**Calculated volume per atom, band gap and density across crystals that contain gallium**

Covered here: 11 crystals that contain gallium, each with its volume per atom, band gap and density as calculated by PBE+D3(BJ)-ATM in the unnamed plane-wave code.

| crystal | volume per atom (Å³) | band gap (eV) | density (g/cm³) |
|---|---|---|---|
| GaN (P6_3/mmc) | 11.379 | 1.34 | 6.1 |
| GaN (wurtzite) | 11.552 | 1.83 | 6.0 |
| Al2GaInN4 (P-6m2) | 11.679 | 1.36 | 5.2 |
| AlGaIn2S6 (P-6m2) | 20.846 | 0.34 | 4.1 |
| GaCuSeS (P3m1) | 21.294 | 0.00 | 4.8 |
| AlGaIn2AsP3 (Cm) | 23.460 | 0.99 | 4.4 |
| Ga2In2AsP3 (Cmm2) | 23.510 | 0.60 | 4.7 |
| GaAgSeS (P3m1) | 23.683 | 0.00 | 5.1 |
| AlGaIn2Se6 (P-6m2) | 24.581 | 0.00 | 5.4 |
| GaInSeS (P3m1) | 25.375 | 0.53 | 4.8 |
| GaTlSeS (P3m1) | 25.787 | 0.00 | 6.2 |

At 25.787 Å³, the volume per atom of GaTlSeS is the largest listed. GaN (P6_3/mmc) sits at the other end with 11.379 Å³. Volume per atom and band gap tend to move in opposite directions here: where the volume per atom is larger, the band gap is usually smaller.

Consider GaInSeS and GaCuSeS. Although the volume per atom of GaInSeS is larger (25.375 Å³ against 21.294 Å³), its band gap is larger: 0.53 eV against 0.00 eV. Of the entries, 3 contain nitrogen. Their mean volume per atom is 11.537 Å³, against 23.567 Å³ for the remainder.

Calculated with PBE+D3(BJ)-ATM, band gaps tend to be smaller than measured ones. Calculations like these say nothing about whether all the crystals can be made. Some of them exist only on paper.